# Calculated transverse speed of sound, bulk modulus, elastic constant C11 and band gap of crystals that contain tellurium

Unnamed-code calculations at the r2SCAN level were carried out for 7 crystals that contain tellurium, and the resulting transverse speed of sound, bulk modulus, elastic constant C11 and band gap are tabulated below.

| crystal | transverse speed of sound (km/s) | bulk modulus (GPa) | C11 (GPa) | band gap (eV) |
|---|---|---|---|---|
| ZrTe (NiAs type) | 2.795 | 99 | 132.9 | 0.000 |
| Zn3TeSeS (P3m1) | 2.386 | 62 | 102.3 | 0.782 |
| MgZn5Te5S (P3m1) | 2.061 | 49 | 78.9 | 1.075 |
| Eu3Te2S (P-3m1) | 2.112 | 40 | 75.5 | 0.000 |
| CdHgTeSe (P3m1) | 1.377 | 44 | 63.7 | 0.000 |
| Ag2HgSiTe4 (I-42m) | 1.516 | 44 | 56.5 | 0.208 |
| LiGaTe2 (I-42d) | 1.781 | 30 | 42.9 | 2.083 |

The elastic constant C11 is mostly higher where the bulk modulus is higher. An exception is formed by Ag2HgSiTe4 and Eu3Te2S: the bulk modulus of Ag2HgSiTe4 (44 GPa) is higher than that of Eu3Te2S (40 GPa), yet its elastic constant C11 (56.5 GPa) is lower than that of Eu3Te2S (75.5 GPa). The highest elastic constant C11 in the table is found for ZrTe (132.9 GPa), the lowest for LiGaTe2 (42.9 GPa).